Comparison of hafnium-doped crystals by calculated maximum gap near the Fermi level, distance to the site's neighbours and change in volume per atom

For 16 hafnium-doped crystals, the maximum gap near the Fermi level, distance to the site's neighbours and change in volume per atom were calculated with PBE using VASP, and the results are given in the table.

| crystal | crystal structure | defect | max. gap near the Fermi level (eV) | mean distance to neighbours (Å) | change in volume (%) |
|---|---|---|---|---|---|
| LaAgO2 | R-3m | Hf-doped, cell of 28 atoms | 2.4 | 2.13 | -3.3 |
| LaYAl2O6 | R32 | Hf-doped, cell of 40 atoms | 4.6 | 2.17 | -1.5 |
| ZrTiSn2O6 | R3m | Hf-doped, cell of 40 atoms | 2.1 | 2.00 | -0.4 |
| NbVO5 | Cm | Hf-doped, cell of 28 atoms | 1.6 | 2.02 | -0.3 |
| Zr2SeO3 | Pmm2 | Hf-doped, cell of 24 atoms | 1.4 | 2.13 | -0.2 |
| LaLuO3 | P3m1 | Hf-doped, cell of 30 atoms | 2.9 | 2.03 | 0.0 |
| YSc2InN4 | I-4m2 | Hf-doped, cell of 32 atoms | 0.8 | 2.25 | 0.4 |
| NaTa2AgS6 | C2/m | Hf-doped, cell of 30 atoms | 0.2 | 2.63 | 0.5 |
| ScAlGa2N4 | P3m1 | Hf-doped, cell of 32 atoms | 2.2 | 2.05 | 0.6 |
| ScAl3N4 | Cm | Hf-doped, cell of 32 atoms | 2.9 | 2.07 | 0.6 |
| Ba2ScNbO6 | Fm-3m | Hf-doped, cell of 40 atoms | 2.7 | 2.08 | 1.2 |
| SrTi2PbO6 | I4mm | Hf-doped, cell of 30 atoms | 2.0 | 2.04 | 1.3 |
| TiGe2SnO6 | R3m | Hf-doped, cell of 40 atoms | 1.5 | 2.09 | 1.9 |
| ScAlGa2O6 | R3 | Hf-doped, cell of 40 atoms | 3.6 | 2.10 | 2.1 |
| Si3Ge3N8 | R3 | Hf-doped, cell of 28 atoms | 2.4 | 2.04 | 4.0 |
| MgAlGaO4 | R3m | Hf-doped, cell of 28 atoms | 1.5 | 2.14 | 11.9 |

Within this set, the maximum gap near the Fermi level cannot be inferred from the change in volume per atom, as no clear trend connects the two. Averaged over the 3 crystals that contain gallium, the change in volume per atom is 4.9 %. For the other crystals, the average is 0.3 %. Values of the change in volume per atom range from -3.3 % for Hf-doped LaAgO2 to 11.9 % for Hf-doped MgAlGaO4.